Here are volume per atom and formation energy for 13 crystals of four elements. All values come from PBE calculations run in CP2K 2026.2.

| crystal | structure | volume per atom (Å³) | formation energy (eV/atom) |
|---|---|---|---|
| La2AlGaO6 | R-3 | 11.755 | -2.9198 |
| Sr4TaRhO8 | C2/m | 14.642 | -2.5831 |
| Ba2TaBiO6 | R-3 | 16.149 | -2.5711 |
| Li6WSiO8 | Pm | 11.015 | -2.3521 |
| TaBi2SbO8 | Cm | 14.276 | -1.6913 |
| Al2Au2TeSe3 | C2 | 26.391 | -0.4278 |
| Ti3TaAl6Ni2 | P2/m | 14.998 | -0.4268 |
| Co2IrRuSi8 | R3m | 14.099 | -0.3392 |
| Co2NiRuSi8 | R3m | 13.526 | -0.3341 |
| Ti3VSi4Ge4 | Imm2 | 15.175 | -0.2343 |
| GeSb2Te3Se | Imm2 | 32.837 | -0.0478 |
| B6SbP2N3 | P31m | 9.869 | 0.1329 |
| Si5GeSnC5 | Cm | 12.909 | 0.2692 |

The formation energy of Si5GeSnC5 is highest in the table at 0.2692 eV/atom, while that of La2AlGaO6 is lowest at -2.9198 eV/atom. Volume per atom and formation energy look unrelated in this set, at least as far as we can tell from the table. Mean formation energy: -2.4235 eV/atom for the 5 crystals that contain oxygen, -0.1760 eV/atom for all others. TaBi2SbO8 and Co2IrRuSi8 sit side by side in volume per atom, at 14.276 Å³ and 14.099 Å³, but come apart in formation energy, at -1.6913 eV/atom and -0.3392 eV/atom.